The table lists volume per atom and density for 6 elemental crystals, calculated with r2SCAN+D3(BJ) in GPAW 26.7.0.

```
crystal  structure  volume per atom (Å³)  density (g/cm³)
C         P6_3/mmc                  5.60             3.56
Ru             hcp                 13.38            12.54
Os             hcp                 13.79            22.91
Ti             hcp                 16.90             4.70
Mg             hcp                 22.26             1.81
La             hcp                 36.69             6.29
```

- Of all entries, La has the largest volume per atom, 36.69 Å³, and C the smallest volume per atom, 5.60 Å³.
- In this set, volume per atom does not follow density in any clear way.
- The mean atomic mass divided by the volume per atom gives the density. In u and Å³, the factor 1.6605 converts it to g/cm³.